### Values of density and mean nearest-neighbour distance in a set of crystals that contain boron

We calculated the density and mean nearest-neighbour distance of 7 crystals that contain boron with SevenNet-0, using SevenNet 0.13.0, and list them in the following table. Mean atomic masses follow directly from the formulas and are not calculation results.

| crystal | density (g/cm³) | mean nearest-neighbour distance (Å) | mean atomic mass (u) |
|---|---|---|---|
| MnB2 (P6/mmm) | 5.664 | 1.9031 | 25.52 |
| MoB4 (Immm) | 5.297 | 1.9279 | 27.84 |
| Fe2CoNiB4 (Pm) | 7.157 | 1.9389 | 34.07 |
| CoB (Pnma) | 7.486 | 1.9622 | 34.87 |
| Ta2Co21B6 (Fm-3m) | 9.550 | 2.1210 | 57.39 |
| Al2InBAs4 (Pm) | 4.515 | 2.3133 | 59.91 |
| Sc3InB (Pm-3m) | 4.160 | 2.5459 | 52.10 |

In most cases, the larger the mean nearest-neighbour distance, the higher the mean atomic mass. Exceptions exist. One is Sc3InB, whose mean nearest-neighbour distance of 2.5459 Å is larger than the 2.1210 Å of Ta2Co21B6, while its mean atomic mass of 52.10 u is lower than the 57.39 u of Ta2Co21B6. Sc3InB has the largest mean nearest-neighbour distance (2.5459 Å) and MnB2 the smallest mean nearest-neighbour distance (1.9031 Å).